Computed lattice parameter a and density for selected crystals with the bcc structure

Using VASP with PBEsol+D4, the lattice parameter a and density were calculated for each of 6 crystals with the bcc structure, and the table records the results.

```
crystal,a (Å),density (g/cm³)
Ag,3.198,11.0
Sb,3.706,7.9
W,3.144,19.6
Sn,3.695,7.8
Cs,5.988,2.1
Mo,3.119,10.5
```

- In this set, the lattice parameter a ranged from 3.119 Å for Mo to 5.988 Å for Cs.
- When the crystals were compared by lattice parameter a and by density, a larger lattice parameter a was mostly matched by a lower density.
- This did not hold for Ag and Mo. Although the lattice parameter a was larger for Ag (3.198 Å) than for Mo (3.119 Å), the density of Ag (11.0 g/cm³) was higher than that of Mo (10.5 g/cm³).
- Although their lattice parameters a were close (3.144 Å for W, 3.119 Å for Mo), the densities differed clearly: 19.6 g/cm³ against 10.5 g/cm³.